Band gap and mean nearest-neighbour distance across a set of films that contain tellurium

Calculated values of band gap and mean nearest-neighbour distance for 8 films that contain tellurium are collected in the table. The calculations used HSE06 in the unnamed code.

| crystal | crystal structure | film | band gap (eV) | mean nearest-neighbour distance (Å) |
|---|---|---|---|---|
| Sr5TeSe4(100) | I4/m | 9.9 Å | 2.994 | 3.033 |
| Zn4CdTe4Se(100) | Imm2 | 8.6 Å | 2.556 | 2.561 |
| Ag2GeTeS2(100) | Imm2 | 4.1 Å | 2.385 | 2.315 |
| Mg2CdHgTe4(11-20) | P3m1 | 9.2 Å | 2.355 | 2.758 |
| ZnTe(11-20) | P6_422 | 5.0 Å | 1.888 | 2.580 |
| MgTe(11-20) | NiAs type | 10.5 Å | 1.831 | 2.855 |
| MgAg2GeTe4(100) | I-42m | 9.5 Å | 0.896 | 2.631 |
| AuSbTe(110) | C2/c | 12.6 Å | 0.716 | 2.696 |

Across the table, the mean nearest-neighbour distance and the band gap vary without a clear connection. With 2.994 eV, Sr5TeSe4(100) has the largest band gap in the table, while AuSbTe(110) has the smallest, 0.716 eV.